We report the maximum atomic spin moment, Fermi velocity and degree of spin polarisation near the Fermi level of 8 crystals of space group Pmm2, calculated at the PBEsol level with Quantum ESPRESSO 7.5. The structures used here come from relaxations with PBE.

```
crystal  max. spin moment of an atom (μB)  mean Fermi velocity (×10⁵ m/s)  degree of spin polarisation (%)
Co3Ir                               1.871                           2.901                               26
Co2NiPd                             1.922                           2.769                               71
Co2NiRh                             1.933                           2.744                               46
Co2NiIr                             1.935                           2.652                               34
Co2NiCu                             1.776                           2.528                               69
Co2NiAg                             1.870                           2.327                               72
CsTiSeO                             0.544                           1.893                               91
RbTiSeO                             0.573                           1.812                               98
```

With 2.901 ×10⁵ m/s, the Fermi velocity of Co3Ir is the highest in the set. At the other end, RbTiSeO has 1.812 ×10⁵ m/s. The data show a tendency for Fermi velocity to be lower where degree of spin polarisation near the Fermi level is higher. For Co2NiPd and Co2NiIr, the trend is reversed: 71 % against 34 % in degree of spin polarisation near the Fermi level, but 2.769 ×10⁵ m/s against 2.652 ×10⁵ m/s in Fermi velocity, so the Fermi velocity of Co2NiPd is higher.